**Surface energy and work function computed for films that contain titanium**

The table lists surface energy and work function for 11 films that contain titanium, calculated with PBEsol in GPAW.

```
crystal         crystal structure   film  surface energy (J/m²)  work function (eV)
TiMoN(110)                   Imma  7.4 Å                   2.92               3.485
ZrTiC2(11-20)                R-3m  4.8 Å                   3.65               3.702
TiMoSi2(100)                 Imm2  6.2 Å                   2.22               3.832
TiTa2Si6(001)                C222  6.6 Å                   2.61               4.211
TiNbSi4(110)                 F222  6.2 Å                   2.67               4.231
Ti2ZnSi(110)                 Pmmm  6.7 Å                   1.89               4.343
ZrTiSi4(010)                 Amm2  5.4 Å                   2.23               4.442
TiTaSi2(11-20)               R-3m  5.4 Å                   2.12               4.462
TiAlCoNi(110)                P4mm  6.2 Å                   1.83               4.481
TiNbRu2(110)               P4/mmm  8.6 Å                   2.51               4.542
TiTe2(001)                  Fd-3m  8.1 Å                   0.45               5.013
```

Work function ranges from 3.485 eV for TiMoN(110) to 5.013 eV for TiTe2(001). Crystals with a larger work function mostly have a lower surface energy. TiNbRu2(110) and Ti2ZnSi(110) deviate from this tendency. TiNbRu2(110) has the larger work function of the two (4.542 eV against 4.343 eV), yet its surface energy is higher than that of Ti2ZnSi(110) (2.51 J/m² against 1.89 J/m²).